## Crystals of space group Imm2: volume per atom and Young's modulus

We calculate the volume per atom and Young's modulus of 13 crystals of space group Imm2. We use PBEsol and run the calculations in the unnamed plane-wave code. The table below shows the results.

```
crystal         volume per atom (Å³)  Young's modulus (GPa)
AlGa2N3                        11.07                 276.24
Ti3Al3CoIr2Ru3                 13.45                 342.85
Na5LiC6                        16.55                  32.03
Zn3SeS2                        20.21                  85.34
In3SbAsP                       29.23                  65.01
AlGa2As3                       22.73                 104.73
Cd4HgSe5                       28.27                  41.58
Ga3SbAs2                       24.52                  95.10
W4Si7Ge                        13.55                 453.19
YSc3InN5                       12.08                 318.55
Sc3GaInN5                      11.12                 294.68
Zn2CdHg2Te5                    31.70                  45.36
Ge3Sn2C                        21.90                  99.95
```

- The Young's modulus and the volume per atom tend to move in opposite directions. A higher Young's modulus usually goes with a smaller volume per atom.
- An exception is Ga3SbAs2 against Na5LiC6: Ga3SbAs2 has the higher Young's modulus of the two (95.10 GPa against 32.03 GPa), yet its volume per atom of 24.52 Å³ is larger than that of Na5LiC6 (16.55 Å³).
- W4Si7Ge has the highest Young's modulus in the table, at 453.19 GPa. Na5LiC6 has the lowest, at 32.03 GPa.